The net spin moments per atom of the 21 crystals of three elements in the following table are calculated values, obtained with r2SCAN as implemented in VASP 6.6.1. The crystal structures used here had been relaxed beforehand with PBE+U. The column of mean atomic masses is taken from the formulas and does not come from the calculations.

| crystal | structure | net moment per atom (μB) | mean atomic mass (u) |
|---|---|---|---|
| Mn3Pb2O9 | Cc | 0.50 | 52 |
| Li6V2O7 | C2/m | 0.00 | 17 |
| Na4Mn5O12 | P-3 | 0.71 | 27 |
| ScMn2O5 | Cmcm | 0.88 | 29 |
| NbNi5O8 | C2/m | 0.07 | 37 |
| BaCoO2 | P3_121 | 0.00 | 57 |
| Mn7Co5O16 | C2 | 0.07 | 33 |
| YCoF6 | P4_2/mcm | 0.50 | 33 |
| K3Co2F9 | P6_3/mmc | 0.57 | 29 |
| ScMn2F8 | I-42m | 0.82 | 28 |
| RbV3O8 | P2_1/m | 0.00 | 31 |
| MnSbO4 | C222_1 | 0.67 | 40 |
| Ni4B6O15 | R3 | 0.16 | 22 |
| Al2CoF9 | Cmcm | 0.00 | 24 |
| Al4FeO7 | Cmcm | 0.33 | 23 |
| Ni4OF6 | P6_3mc | 0.00 | 33 |
| MnCuF6 | P4_2nm | 0.25 | 29 |
| LiCo2F6 | P4_2nm | 0.06 | 27 |
| Rb5Mn3O6 | I-42d | 1.00 | 49 |
| Fe5PO8 | C2 | 0.00 | 31 |
| NiCu5O4 | Pmn2_1 | 0.30 | 44 |

Within this set, knowing the mean atomic mass of a crystal says little about its net spin moment per atom.